# The Poisson's ratio, density and elastic constant C11 of crystals of three elements

Here are the Poisson's ratio, density and elastic constant C11 I calculated for 9 crystals of three elements, using PET-MAD-S 1.6 as implemented in UPET 0.3.1.

| crystal | structure | Poisson's ratio | density (g/cm³) | C11 (GPa) |
|---|---|---|---|---|
| Al4GaSb5 | I-4 | 0.28 | 4.44 | 80 |
| Li6CdCl8 | Fm-3m | 0.25 | 2.61 | 52 |
| HfSiS | P4/nmm | 0.23 | 7.98 | 248 |
| Sr3V2O8 | R-3m | 0.31 | 4.48 | 125 |
| Cs2HfI6 | Fm-3m | 0.28 | 4.98 | 16 |
| ZrTaN2 | P-6m2 | 0.19 | 11.13 | 485 |
| Ti2TaMo3 | P4/mmm | 0.39 | 9.62 | 232 |
| Na3SiH7 | P4/mbm | 0.29 | 1.51 | 37 |
| AlInS3 | P6_3/mmc | 0.33 | 3.83 | 123 |

The elastic constant C11 follows the density fairly well, in the sense that crystals whose density is higher mostly have a higher elastic constant C11 too. Cs2HfI6 and AlInS3 go against the trend. With a density of 4.98 g/cm³, Cs2HfI6 lies above AlInS3 at 3.83 g/cm³, while its elastic constant C11 is lower, at 16 GPa against 123 GPa. The highest elastic constant C11 belongs to ZrTaN2 and the lowest elastic constant C11 belongs to Cs2HfI6, with values of 485 GPa and 16 GPa.